Survey of surface energy and mean nearest-neighbour distance across films with (10-10) faces

This section reports calculated surface energy and mean nearest-neighbour distance for 16 films with (10-10) faces. All values come from PBEsol calculations carried out in the unnamed code.

| crystal | crystal structure | film | surface energy (J/m²) | mean nearest-neighbour distance (Å) |
|---|---|---|---|---|
| InAs(10-10) | wurtzite | 11.2 Å | 0.47 | 2.60 |
| AgPtBi2(10-10) | P-3m1 | 3.8 Å | 0.53 | 2.76 |
| In6SbAs3P2(10-10) | P31m | 19.3 Å | 0.53 | 2.59 |
| ZnGaAu(10-10) | P-62m | 6.3 Å | 0.92 | 2.60 |
| Zn2Ag(10-10) | P6_3/mmc | 4.4 Å | 1.03 | 2.59 |
| ThInNi(10-10) | P-62m | 12.5 Å | 1.57 | 2.75 |
| Al2Ru(10-10) | CdI2 type | 4.9 Å | 1.70 | 2.45 |
| FePd(10-10) | R-3m | 6.2 Å | 2.03 | 2.51 |
| TaNbC2(10-10) | P-3m1 | 8.1 Å | 2.26 | 2.18 |
| Zr3Ti3SiGe2(10-10) | P-62m | 18.2 Å | 2.34 | 2.65 |
| Ni(10-10) | hcp | 4.2 Å | 2.36 | 2.39 |
| Mn2P(10-10) | P-62m | 5.2 Å | 2.36 | 2.27 |
| Al5GaN6(10-10) | P31m | 9.4 Å | 2.40 | 1.85 |
| Co(10-10) | hcp | 12.8 Å | 2.69 | 2.42 |
| HfTi2N3(10-10) | P-3m1 | 10.6 Å | 2.86 | 2.04 |
| Ru2B3(10-10) | P6_3/mmc | 7.5 Å | 2.87 | 1.99 |

The mean nearest-neighbour distance ranges from 1.85 Å for Al5GaN6(10-10) up to 2.76 Å for AgPtBi2(10-10). As a rule, though not without exceptions, the crystals with a higher surface energy are those with a smaller mean nearest-neighbour distance. ThInNi(10-10) and In6SbAs3P2(10-10) illustrate an exception: the surface energy of ThInNi(10-10) (1.57 J/m²) is higher than that of In6SbAs3P2(10-10) (0.53 J/m²), but the mean nearest-neighbour distance of ThInNi(10-10) (2.75 Å) is larger than that of In6SbAs3P2(10-10) (2.59 Å). Although the surface energy of Ni(10-10) (2.36 J/m²) is close to that of Al5GaN6(10-10) (2.40 J/m²), their mean nearest-neighbour distances differ markedly: 2.39 Å against 1.85 Å.